This table holds calculated values of distance to the site's neighbours, change in volume per atom, substitution energy and density of states near the Fermi level for 13 antimony-doped crystals. The calculations used PBE and were run in VASP.

| crystal | crystal structure | defect | mean distance to neighbours (Å) | change in volume (%) | substitution energy (eV) | DOS within 0.4 eV of the Fermi level (states/eV per atom) |
|---|---|---|---|---|---|---|
| Ba2ZrNbO6 | Fm-3m | Sb-doped, cell of 40 atoms | 2.212 | 3.12 | 4.57 | 0.15 |
| TiNb2MoN4 | P-6m2 | Sb-doped, cell of 32 atoms | 2.301 | 2.38 | 5.12 | 0.51 |
| MnO | rock salt | Sb-doped, cell of 32 atoms | 2.314 | 4.63 | 2.29 | 0.27 |
| MoN | P6_3mc | Sb-doped, cell of 32 atoms | 2.382 | 2.92 | 5.42 | 0.47 |
| Hf2TaNbN4 | P3m1 | Sb-doped, cell of 32 atoms | 2.408 | 2.30 | 5.35 | 0.26 |
| NiMoP | P-62m | Sb-doped, cell of 27 atoms | 2.410 | 3.44 | 2.90 | 0.72 |
| CoNi3Si8 | Pm-3m | Sb-doped, cell of 24 atoms | 2.465 | 4.49 | 1.90 | 0.27 |
| Si2GeC | Cm | Sb-doped, cell of 32 atoms | 2.519 | 1.71 | 1.64 | 0.16 |
| MoP | WC type | Sb-doped, +2% biaxial strain in the (0001) plane, cell of 36 atoms | 2.627 | 1.04 | 2.58 | 0.45 |
| ZrHfTi2Si8 | Cm | Sb-doped, cell of 24 atoms | 2.702 | 3.20 | 1.74 | 0.35 |
| Pt4Si3Ge | Pm | Sb-doped, cell of 32 atoms | 2.782 | 2.54 | 1.16 | 0.28 |
| Ti4Si3Ge | Fmmm | Sb-doped, cell of 32 atoms | 2.883 | 2.55 | 0.87 | 0.67 |
| Ca2Mg3Si | R-3m | Sb-doped, cell of 24 atoms | 3.149 | 2.15 | -1.09 | 0.61 |

As the distance to the site's neighbours grows, the substitution energy tends to fall, though not in every case. Sb-doped MoN and Sb-doped Ba2ZrNbO6 go against this tendency. Sb-doped MoN has the larger distance to the site's neighbours (2.382 Å against 2.212 Å), yet its substitution energy, 5.42 eV, is higher than that of Sb-doped Ba2ZrNbO6, 4.57 eV. The substitution energy is highest for Sb-doped MoN at 5.42 eV and lowest for Sb-doped Ca2Mg3Si at -1.09 eV. With distances to the site's neighbours of 2.301 Å and 2.314 Å, Sb-doped TiNb2MoN4 and Sb-doped MnO are close in distance to the site's neighbours. Their substitution energies differ clearly, at 5.12 eV and 2.29 eV. The defects are neutral, and their energies are for atoms exchanged with the pure elements.